## Computed mean nearest-neighbour distance, bulk modulus and shear modulus of crystals that contain selenium

For 15 crystals that contain selenium, the mean nearest-neighbour distance, bulk modulus and shear modulus given here come from r2SCAN+rVV10 calculations run in the unnamed code.

| crystal | mean nearest-neighbour distance (Å) | bulk modulus (GPa) | shear modulus (GPa) |
|---|---|---|---|
| Mo2TeSeS2 (R3m) | 2.4853 | 52.6 | 34.8 |
| TaSe2 (Pa-3) | 2.6019 | 118.0 | 41.9 |
| HgSe (P3_221) | 2.5240 | 25.5 | 14.1 |
| Zn3Hg3TeSe3S2 (P31m) | 2.4585 | 59.2 | 19.1 |
| WSe3 (Cmcm) | 2.3824 | 39.0 | 26.7 |
| ZnBe3TeSe2S (Cm) | 2.2412 | 74.8 | 45.8 |
| PbSeO3 (P2_1/m) | 1.8613 | 55.5 | 22.2 |
| In4TeSe2S (P3m1) | 2.6662 | 27.3 | 15.1 |
| Hf2SeS3 (P3m1) | 2.5631 | 37.7 | 26.5 |
| CdCoSe2 (P-4m2) | 2.6032 | 27.3 | 13.1 |
| Bi5SbTe3Se3 (P3m1) | 3.0093 | 34.4 | 20.6 |
| Mo3Te5Se (R3) | 2.5845 | 38.4 | 23.5 |
| ZrPtSe4 (P2/m) | 2.5747 | 35.4 | 20.1 |
| PtSeO (P3m1) | 2.2739 | 91.3 | 50.4 |
| Sn3TeSeS (P3m1) | 2.9193 | 38.6 | 17.8 |

As a rule, though not strictly, shear moduli and bulk moduli rise together in this table. The tendency does not hold for Hf2SeS3 and Zn3Hg3TeSe3S2. With a higher shear modulus (26.5 GPa against 19.1 GPa), Hf2SeS3 still has a lower bulk modulus (37.7 GPa against 59.2 GPa). Bi5SbTe3Se3 is also an exception: its shear modulus of 20.6 GPa is higher than the 17.8 GPa of Sn3TeSeS, yet its bulk modulus of 34.4 GPa is lower than that of Sn3TeSeS (38.6 GPa).